## Calculated gap between filled and empty levels and change in volume per atom, point defects in crystals that contain fluorine

Calculations with PBE in the unnamed code gave the gap between filled and empty levels and change in volume per atom of 9 point defects in crystals that contain fluorine, which are listed in the table.

| crystal | crystal structure | defect | gap between filled and empty levels (eV) | change in volume (%) |
|---|---|---|---|---|
| BeF2 | P3_121 | 16.7% Li | 0.000 | 11.7 |
| LiF | rock salt | S-doped, cell of 54 atoms | 0.000 | 5.1 |
| AgHF2 | R-3m | Cl-doped, cell of 32 atoms | 1.692 | 4.1 |
| ZnF2 | rutile | Hg-doped, cell of 48 atoms | 2.953 | 2.5 |
| CaMnF4 | I4/mcm | In-doped, cell of 24 atoms | 0.074 | 2.5 |
| SrCa2F6 | I4/mmm | 25% In | 0.000 | 1.8 |
| CaClF | P6_3/mmc | Sc-doped, cell of 24 atoms | 0.348 | 1.2 |
| Ca3PbF8 | P4/mmm | Bi-doped, cell of 48 atoms | 0.000 | −0.2 |
| Cs3TeF | Pm-3m | As-doped, cell of 35 atoms | 0.182 | −0.3 |

- BeF2 with 16.7% Li came out with the largest change in volume per atom (11.7 %), while As-doped Cs3TeF had the smallest (−0.3 %).
- The table showed no evident trend linking the change in volume per atom to the gap between filled and empty levels.
- Averaged over the 4 crystals that contain calcium, the change in volume per atom was 1.3 %. For the remaining crystals the mean was 4.6 %.